The values in the table come from r2SCAN calculations in VASP and give the minimum optical phonon frequency, band gap and elastic constant C33 of 10 crystals that contain barium.

\begin{tabular}{lrrrr}
\hline
crystal & structure & min. optical phonon at Γ (cm⁻¹) & band gap (eV) & C33 (GPa) \\
\hline
BaAlSi & P-6m2 & 117.9 & 0.0 & 81 \\
BaPbO2 & P4/mmm & -268.0 & 0.9 & 170 \\
BaCu2S2 & I4/mmm & 77.6 & 0.7 & 115 \\
BaAlGe & P-6m2 & 51.5 & 0.0 & 76 \\
BaAlGa & P-6m2 & 88.2 & 0.0 & 72 \\
BaGeF6 & R-3m & -45.5 & 6.9 & 131 \\
BaPb2 & CdI2 type & 75.5 & 0.0 & 39 \\
BaSiF6 & R-3m & -35.9 & 8.8 & 139 \\
Ba3P & P6\_3/mcm & 42.7 & 0.0 & 35 \\
BaAlPb & P-6m2 & -62.2 & 0.0 & 53 \\
\hline
\end{tabular}

In most cases, a crystal with a larger band gap also has a higher elastic constant C33. An exception is BaGeF6: its band gap of 6.9 eV is larger than that of BaPbO2 (0.9 eV), while its elastic constant C33 of 131 GPa is lower than that of BaPbO2 (170 GPa). The elastic constant C33 is highest for BaPbO2, at 170 GPa, and lowest for Ba3P, at 35 GPa. We give imaginary frequencies with a negative sign in the table. A structure with such a frequency is not stable in the form shown.